We calculated the phonon-limited resistivity at 300 K, electron–phonon coupling constant, electron mean free path at 300 K and lattice parameter b of 9 crystals of space group Fmmm that contain silicon with r2SCAN, using the unnamed plane-wave code, and the results are collected in the following table.

| crystal | resistivity from phonons at 300 K (μΩ cm) | electron–phonon coupling λ | electron mean free path at 300 K (nm) | b (Å) |
|---|---|---|---|---|
| ZrMoSi | 54 | 0.6 | 3 | 8.393 |
| NbW2Si6 | 17 | 0.2 | 12 | 7.920 |
| TiMoSi | 51 | 0.6 | 3 | 8.294 |
| TaMoSi | 62 | 0.9 | 2 | 8.463 |
| HfMoSi | 51 | 0.6 | 3 | 8.438 |
| VW2Si6 | 19 | 0.2 | 11 | 7.790 |
| W2MoSi6 | 12 | 0.1 | 46 | 7.809 |
| TaNbSi | 41 | 0.4 | 5 | 8.738 |
| TaW2Si6 | 17 | 0.2 | 13 | 7.905 |

The data suggest that the lattice parameter b is generally larger in crystals whose electron–phonon coupling constant is larger. Not all crystals follow this pattern. The electron–phonon coupling constant is larger for ZrMoSi (0.6) than for TaNbSi (0.4), whereas the lattice parameter b of ZrMoSi (8.393 Å) is smaller than that of TaNbSi (8.738 Å).